For 15 titanium-doped crystals, the density of states near the Fermi level and distance to the site's neighbours were calculated with PBEsol using VASP 6.6.1, and the values are given below.

```
crystal    crystal structure                      defect  DOS within 0.4 eV of the Fermi level (states/eV per atom)  mean distance to neighbours (Å)
YSc5N6                 P-3m1  Ti-doped, cell of 36 atoms                                                      0.073                           2.1585
ZrHfC2                P4/mmm  Ti-doped, cell of 32 atoms                                                      0.150                           2.2590
TaSi4C5                 P3m1  Ti-doped, cell of 40 atoms                                                      0.190                           2.0241
InBP2                    R3m  Ti-doped, cell of 28 atoms                                                      0.247                           2.3395
Hf4CN3                  Cmmm  Ti-doped, cell of 32 atoms                                                      0.263                           2.2303
ZrNbC2                  R-3m  Ti-doped, cell of 28 atoms                                                      0.293                           2.2214
TaNbC2                P4/mmm  Ti-doped, cell of 32 atoms                                                      0.339                           2.1900
MnB2                  P6/mmm  Ti-doped, cell of 24 atoms                                                      0.345                           2.2840
ZrBeB                  P-6m2  Ti-doped, cell of 24 atoms                                                      0.442                           2.5623
Hf2MoSiC4               P3m1  Ti-doped, cell of 32 atoms                                                      0.473                           2.0032
W2B                   I4/mcm  Ti-doped, cell of 24 atoms                                                      0.521                           2.7483
HfNi2Si2              I4/mmm  Ti-doped, cell of 25 atoms                                                      0.558                           2.9369
ScNi2            cubic Laves  Ti-doped, cell of 24 atoms                                                      0.851                           2.8176
Zr4Ni2N                Fd-3m  Ti-doped, cell of 28 atoms                                                      0.988                           2.5149
ZrV2             cubic Laves  Ti-doped, cell of 24 atoms                                                      1.760                           2.9831
```

Crystals with a higher density of states near the Fermi level tend to have a larger distance to the site's neighbours as well. One exception is given by Ti-doped Hf2MoSiC4, whose density of states near the Fermi level (0.473 states/eV per atom) is higher than that of Ti-doped ZrHfC2 (0.150 states/eV per atom) while its distance to the site's neighbours (2.0032 Å) is smaller than that of Ti-doped ZrHfC2 (2.2590 Å). A further exception is found for Ti-doped TaNbC2 and Ti-doped InBP2: the density of states near the Fermi level of Ti-doped TaNbC2 is higher (0.339 states/eV per atom against 0.247 states/eV per atom), yet its distance to the site's neighbours is smaller (2.1900 Å against 2.3395 Å). The smallest distance to the site's neighbours was calculated for Ti-doped Hf2MoSiC4 and the largest for Ti-doped ZrV2, with values of 2.0032 Å and 2.9831 Å respectively. A mean distance to the site's neighbours of 2.1547 Å is found for the 6 crystals that contain carbon, compared with 2.5939 Å for the rest.